For each of 12 crystals that contain zirconium, we calculated the minimum direct gap, mean nearest-neighbour distance and density with LDA, using CP2K, and the results are collected in the table below.

| crystal | structure | minimum direct gap (eV) | mean nearest-neighbour distance (Å) | density (g/cm³) |
|---|---|---|---|---|
| ZrSi2O6 | C222 | 5.2 | 1.65 | 2.69 |
| ZrTiO4 | P2_1/m | 2.9 | 1.96 | 5.42 |
| Zr3TiO8 | P-43m | 3.4 | 1.98 | 5.93 |
| ZrTiPb2O6 | P4mm | 1.9 | 2.05 | 8.29 |
| ZrO2 | P4_2/nmc | 4.1 | 2.07 | 6.34 |
| ZrTiPb2O6 | Fm-3m | 2.3 | 2.12 | 8.48 |
| ZrTiS4 | P2_1/m | 0.3 | 2.45 | 4.17 |
| ZrS2 | P4_2/nmc | 0.7 | 2.52 | 4.39 |
| Zr3Se2S4 | C2/m | 0.6 | 2.55 | 4.70 |
| ZrCoSb | half-Heusler | 1.8 | 2.59 | 8.43 |
| ZrSe2 | P4_2/nmc | 0.3 | 2.66 | 6.05 |
| ZrI4 | P2/c | 1.7 | 2.75 | 5.22 |

The density ranges from 2.69 g/cm³ for ZrSi2O6 up to 8.48 g/cm³ for ZrTiPb2O6 (Fm-3m). There is no obvious tendency connecting minimum direct gap and density in this table, so one cannot be used to guess the other. If we separate out the 3 crystals that contain sulfur, their density averages 4.42 g/cm³, against 6.32 g/cm³ for the others. LDA usually gives volumes slightly smaller than measured, and so densities that are slightly too high.